Young's modulus, transverse speed of sound and elastic constant C33 of crystals that contain bismuth

All values in the table are calculated. They cover the Young's modulus, transverse speed of sound and elastic constant C33 of 11 crystals that contain bismuth and come from SevenNet-0 runs in SevenNet.

| crystal | structure | Young's modulus (GPa) | transverse speed of sound (km/s) | C33 (GPa) |
|---|---|---|---|---|
| Na6BiSb | P-6m2 | 16 | 1.4 | 31.5 |
| Mg3Bi2 | P-3m1 | 26 | 1.3 | 51.3 |
| Th2BiPTe2 | P-4m2 | 58 | 1.5 | 105.9 |
| ZnSnBi2O6 | R3 | 73 | 1.8 | 104.5 |
| NaTi4BiO8 | R3m | 74 | 2.2 | 186.9 |
| NiSnBi2O6 | R3 | 101 | 2.1 | 105.3 |
| ScFeBi2O6 | R3 | 102 | 2.3 | 113.3 |
| GaBiO3 | P6_3/mmc | 115 | 2.3 | 216.3 |
| Sr2ScBiO6 | P4/mmm | 137 | 3.0 | 236.6 |
| Al2RuBiO6 | R3 | 158 | 2.9 | 195.9 |
| KHf2BiO6 | P4/mmm | 203 | 3.1 | 324.3 |

The Young's modulus ranges from 16 GPa for Na6BiSb to 203 GPa for KHf2BiO6. The transverse speed of sound generally follows the Young's modulus: where one is higher, the other is usually higher.

The tendency does not hold for Mg3Bi2 against Na6BiSb: the Young's modulus is higher for Mg3Bi2 (26 GPa against 16 GPa), whereas its transverse speed of sound is lower (1.3 km/s against 1.4 km/s). The mean Young's modulus is 120 GPa for the 8 crystals that contain oxygen and 33 GPa for the others.